Here are 15 point defects in crystals that contain silver with their maximum gap near the Fermi level, maximum shift of a host atom and defect formation energy. None of these numbers were measured. They come from r2SCAN calculations run in the unnamed code.

| crystal | crystal structure | defect | max. gap near the Fermi level (eV) | max. shift of a host atom (Å) | defect formation energy (eV) |
|---|---|---|---|---|---|
| ScZrAgS4 | Imma | S vacancy (next to 1 Ag, 1 Sc and 2 Zr), cell of 27 atoms | 0.97 | 1.84 | 3.6 |
| BaLiAgGeSe4 | I-4 | Se-on-Ge antisite, cell of 32 atoms | 1.22 | 0.18 | 2.7 |
| Cs2InAgBr3Cl3 | Fmm2 | Cl vacancy (4-fold site), cell of 29 atoms | 0.74 | 0.19 | 2.7 |
| AgBiAsI | R3m | Bi-on-I antisite, cell of 28 atoms | 0.47 | 0.28 | 1.9 |
| InAgSe2 | I-42d | Cu interstitial, cell of 33 atoms | 0.26 | 0.22 | 1.6 |
| BaAg2O2 | I4_1/amd | Ag vacancy, cell of 29 atoms | 2.27 | 0.25 | 1.4 |
| AgHgAsS3 | Cc | Ag vacancy, cell of 35 atoms | 1.24 | 0.58 | 1.1 |
| Ag4Br3Cl | Pm-3m | Br interstitial, cell of 33 atoms | 1.38 | 1.00 | 1.1 |
| Ag10SbPS8 | Cm | Cu interstitial, cell of 41 atoms | 0.50 | 0.42 | 1.1 |
| AgInTe2 | P-4m2 | Ag vacancy, cell of 31 atoms | 0.42 | 0.22 | 0.6 |
| Na3Ag2Cl5 | Immm | Na interstitial, cell of 31 atoms | 2.02 | 3.46 | 0.0 |
| AgAuO | Cmme | Ag-on-Au antisite, cell of 24 atoms | 0.74 | 0.05 | -0.1 |
| CuAgBr2 | P-4m2 | Ag vacancy, cell of 31 atoms | 1.11 | 0.16 | -0.2 |
| Ga2Ag2Te3S | C2 | S-on-Te antisite (site 1 of 2), cell of 32 atoms | 0.88 | 0.29 | -0.3 |
| BaTiAg2S4 | I222 | Ti-on-Ag antisite, cell of 32 atoms | 0.39 | 1.04 | -0.7 |

Knowing the maximum gap near the Fermi level of a crystal in this table tells you little about its defect formation energy. The defect formation energy ranges from -0.7 eV for the Ti-on-Ag antisite in BaTiAg2S4 up to 3.6 eV for the S vacancy in ScZrAgS4. Each defect is neutral. Its energy is given for atoms exchanged with the pure elements.